# Crystals that contain tin: calculated density and volume per atom

Table 1 lists the density and volume per atom of 7 crystals that contain tin. I calculated all values with PBE in GPAW.

\begin{tabular}{lrr}
\hline
crystal & density (g/cm³) & volume per atom (Å³) \\
\hline
Si2Sn (Imma) & 3.903 & 24.80 \\
CdSnSe2 (P-4m2) & 4.731 & 34.14 \\
YSn2Pb (P4/mmm) & 8.124 & 27.26 \\
Pt3SnPbTeS (R3m) & 10.791 & 23.54 \\
SiSn7 (P-43m) & 5.215 & 34.20 \\
Al2Sn (I4/mmm) & 4.615 & 20.71 \\
NiCuAg4Sn2 (Pm) & 9.375 & 17.52 \\
\hline
\end{tabular}

In this set, the density is highest for Pt3SnPbTeS and lowest for Si2Sn, at 10.791 g/cm³ and 3.903 g/cm³ respectively. I see no systematic connection between the density and the volume per atom in these data. I obtained densities from the relation ρ = 1.6605 × m/V, where m is the mean atomic mass in u, V is the volume per atom in Å³, and ρ is in g/cm³.